Worked example: band gap and electron affinity for films with (11-20) faces that contain oxygen

We consider 6 films with (11-20) faces that contain oxygen. For each of them, band gap and electron affinity were calculated with PBE, using SIESTA 5.4.2. Before these calculations, all structures had been relaxed with LDA.

| crystal | crystal structure | film | band gap (eV) | electron affinity (eV) |
|---|---|---|---|---|
| GaAgO2(11-20) | P3m1 | 7.7 Å | 0.9 | 4.979 |
| ScInCdO4(11-20) | R3m | 8.5 Å | 1.7 | 3.479 |
| ScAlO3(11-20) | R3c | 7.5 Å | 3.8 | 2.612 |
| InGaZnO4(11-20) | R3m | 8.2 Å | 1.6 | 4.325 |
| LaYO3(11-20) | P-3m1 | 5.6 Å | 2.8 | 0.750 |
| ScZnAlO4(11-20) | R3m | 8.0 Å | 3.4 | 2.303 |

Compare any two crystals in the table. In most cases, the one with the larger band gap has the smaller electron affinity. ScAlO3(11-20) and LaYO3(11-20) run against this tendency. Although ScAlO3(11-20) has the larger band gap (3.8 eV, compared with 2.8 eV for LaYO3(11-20)), its electron affinity of 2.612 eV is larger than the 0.750 eV of LaYO3(11-20). Split the table into two groups. The 3 crystals that contain scandium have a mean band gap of 3.0 eV. The others have a mean of 1.8 eV.